# Results for the densities of states near the Fermi level of crystals that contain silicon

The table lists the densities of states near the Fermi level of 8 crystals that contain silicon, calculated with PBE in GPAW 26.7.0. Prior to these calculations, the structures were relaxed with PBEsol. The mean atomic mass was not a result of the calculations but followed from the chemical formula.

| crystal | structure | mean atomic mass (u) | DOS within 0.2 eV of the Fermi level (states/eV per atom) |
|---|---|---|---|
| Ni2Ir2Si3Ge | Pm | 82 | 0.3 |
| Pd4Si3Ge | R3 | 73 | 0.3 |
| NiPd2Mo2Si4 | P3m1 | 64 | 0.5 |
| NiRu2Mo2Si4 | P3m1 | 63 | 0.7 |
| CeNi2Si2 | I4/mmm | 63 | 1.1 |
| ZrTaV2Si4 | Pmmm | 61 | 0.6 |
| HfTiV2Si4 | Pm | 55 | 0.6 |
| Ti2ZnCuSi4 | P-4m2 | 42 | 0.2 |

The mean atomic mass and the density of states near the Fermi level did not follow each other in any evident way. The density of states near the Fermi level ranged from 0.2 states/eV per atom for Ti2ZnCuSi4 to 1.1 states/eV per atom for CeNi2Si2.